### Comparing boron-doped crystals by maximum gap near the Fermi level and maximum atomic spin moment

Here we collect 8 boron-doped crystals and their maximum gap near the Fermi level and maximum atomic spin moment. Every value was calculated with HSE06@PBE, using GPAW 26.7.0. Before these calculations, all structures were relaxed with PBE.

\begin{tabular}{lrrrr}
\hline
crystal & crystal structure & defect & max. gap near the Fermi level (eV) & max. spin moment of an atom (μB) \\
\hline
BaHgGeSe4 & Ama2 & B-doped, cell of 28 atoms & 1.158 & 0.19 \\
MgC2 & I4/mmm & B-doped, cell of 24 atoms & 1.253 & 0.13 \\
Zr3Si3N8 & R3 & B-doped, cell of 28 atoms & 2.250 & 0.20 \\
GeO2 & P4\_12\_12 & B-doped, cell of 24 atoms & 3.492 & 0.18 \\
SiGeO4 & P2\_1 & B-doped, cell of 24 atoms & 4.475 & 0.19 \\
Si3GeO8 & P-4 & B-doped, cell of 24 atoms & 4.481 & 0.27 \\
Li2Si2O5 & Ccc2 & B-doped, cell of 36 atoms & 5.108 & 0.33 \\
SiO2 & P1 & B-doped, cell of 48 atoms & 5.732 & 0.24 \\
\hline
\end{tabular}

The largest maximum atomic spin moment in the table belongs to B-doped Li2Si2O5 (0.33 μB), the smallest maximum atomic spin moment to B-doped MgC2 (0.13 μB). On the whole, the maximum atomic spin moment and the maximum gap near the Fermi level go up together: a larger maximum atomic spin moment tends to come with a larger maximum gap near the Fermi level. The trend breaks for B-doped BaHgGeSe4 and B-doped GeO2. B-doped BaHgGeSe4 has a maximum atomic spin moment of 0.19 μB and B-doped GeO2 one of 0.18 μB, yet the maximum gap near the Fermi level is 1.158 eV for B-doped BaHgGeSe4 and 3.492 eV for B-doped GeO2, so smaller for B-doped BaHgGeSe4. The mean maximum atomic spin moment is 0.25 μB for the 5 crystals that contain silicon and 0.17 μB for all other crystals in the table.